Calculations with LDA in CP2K gave the minimum direct gap and effective electron mass of 6 crystals of space group P4mm, which are collected in the table. The structures used were those relaxed previously with rev-vdW-DF2, a separate method.

| crystal | minimum direct gap (eV) | electron mass (mₑ) |
|---|---|---|
| ZnSn3O4 | 1.609 | 0.54 |
| Mg2CdGeO4 | 0.984 | 0.49 |
| MgGeSn4O6 | 1.075 | 0.36 |
| MgSn5O6 | 1.494 | 0.39 |
| CdSn3O4 | 1.244 | 0.94 |
| ZnGeSn2O4 | 1.653 | 0.39 |

No clear connection between the minimum direct gap and the effective electron mass is apparent in these data. Among these crystals the effective electron mass is largest for CdSn3O4 (0.94 mₑ) and smallest for MgGeSn4O6 (0.36 mₑ). The mean effective electron mass is 0.41 mₑ among the 3 crystals that contain germanium and 0.62 mₑ among the remainder.